Computed elastic constant C11 and elastic constant C33 for crystals of space group P4/mmm

For 15 crystals of space group P4/mmm, the elastic constant C11 and elastic constant C33 were calculated in Quantum ESPRESSO with PBE, and the table collects the results. The mean atomic mass needed no calculation beyond the formula.

```
crystal,mean atomic mass (u),C11 (GPa),C33 (GPa)
SrLi4Te2Br2,59,34.6,38.38
CsPbIF2,101,55.2,39.48
SrLi4Se2Br2,48,45.0,39.71
CaAg2IN,79,89.7,87.88
BaSrSO,68,108.5,93.94
CaPbS2,78,97.0,123.78
AgPt,151,274.2,192.31
InH2F,34,110.5,212.27
LiHgO,75,125.1,232.36
VAl,39,309.5,236.13
Ba2ZrPbO6,67,226.6,242.23
ScH2F,16,113.7,260.03
TiNiSi2,41,195.0,265.36
SrHf2PbO6,75,323.9,324.69
MnIr,124,580.8,447.19
```

A higher elastic constant C11 tended to go with a higher elastic constant C33. This did not hold for AgPt and ScH2F. AgPt had a higher elastic constant C11 (274.2 GPa, against 113.7 GPa for ScH2F), and yet its elastic constant C33 was lower: 192.31 GPa against 260.03 GPa. VAl and TiNiSi2 likewise departed from the tendency. With 309.5 GPa, VAl had a higher elastic constant C11 than TiNiSi2, which had 195.0 GPa, but the elastic constant C33 of VAl (236.13 GPa) was lower than that of TiNiSi2 (265.36 GPa). MnIr had the highest elastic constant C11, 580.8 GPa, and SrLi4Te2Br2 the lowest, 34.6 GPa.